In the table I have put together the defect formation energy and maximum shift of a host atom of 12 point defects in crystals that contain hafnium. I calculated every value myself in VASP 6.6.1 at the rev-vdW-DF2 level.

| crystal | crystal structure | defect | defect formation energy (eV) | max. shift of a host atom (Å) |
|---|---|---|---|---|
| HfSnS4 | P3m1 | S vacancy (site 1 of 4), cell of 23 atoms | 1.694 | 0.66 |
| Hf2TiSe6 | C2/m | Se vacancy (next to 1 Hf and 2 Ti), cell of 26 atoms | 2.456 | 0.38 |
| HfTaTe2S2 | P3m1 | Ta-on-Te antisite (next to 3 Ta), cell of 24 atoms | 2.938 | 0.27 |
| Hf2Sn2Se5S3 | P3m1 | Sn-on-Hf antisite (site 1 of 2), cell of 36 atoms | 3.780 | 0.13 |
| HfTeSe | P3m1 | Hf vacancy, cell of 26 atoms | 4.552 | 0.12 |
| ZrHfTeSe3 | P3m1 | Se vacancy (site 3 of 3), cell of 23 atoms | 3.671 | 0.09 |
| Zr2HfSe3S3 | P3m1 | S vacancy (site 1 of 3), cell of 35 atoms | 4.377 | 0.08 |
| Hf2Se3S | P3m1 | S vacancy, cell of 23 atoms | 4.378 | 0.08 |
| HfTe2 | CdI2 type | Hf vacancy, −2.4% biaxial strain in the (0001) plane, cell of 26 atoms | 4.001 | 0.04 |
| HfTiS4 | P-3m1 | S vacancy (next to 3 Hf), cell of 23 atoms | 3.957 | 0.04 |
| HfTiSe4 | P-3m1 | Hf vacancy, cell of 23 atoms | 6.579 | 0.04 |
| HfTaSe4 | P-3m1 | Hf vacancy, cell of 23 atoms | 6.246 | 0.04 |

I found the highest defect formation energy for the Hf vacancy in HfTiSe4, at 6.579 eV, while the lowest belongs to the S vacancy in HfSnS4, at 1.694 eV. The maximum shift of a host atom and the defect formation energy mostly move in opposite directions: when the maximum shift of a host atom is larger, the defect formation energy is usually lower.

An example that breaks the pattern is the Hf vacancy in HfTeSe compared with the S vacancy in HfTiS4. Its maximum shift of a host atom (0.12 Å) is larger than that of the S vacancy in HfTiS4 (0.04 Å), and still its defect formation energy (4.552 eV) is higher than the 3.957 eV of the S vacancy in HfTiS4. Likewise, the S vacancy in Hf2Se3S has a larger maximum shift of a host atom than the Hf vacancy in HfTe2 (0.08 Å and 0.04 Å), while the defect formation energy I calculated for the S vacancy in Hf2Se3S, 4.378 eV, is higher than the 4.001 eV I got for the Hf vacancy in HfTe2. Averaged over the 8 crystals that contain selenium, the defect formation energy is 4.505 eV. For the remaining crystals the average is 3.147 eV.

All defects I considered are neutral. Their energies refer to atoms exchanged with the pure elements.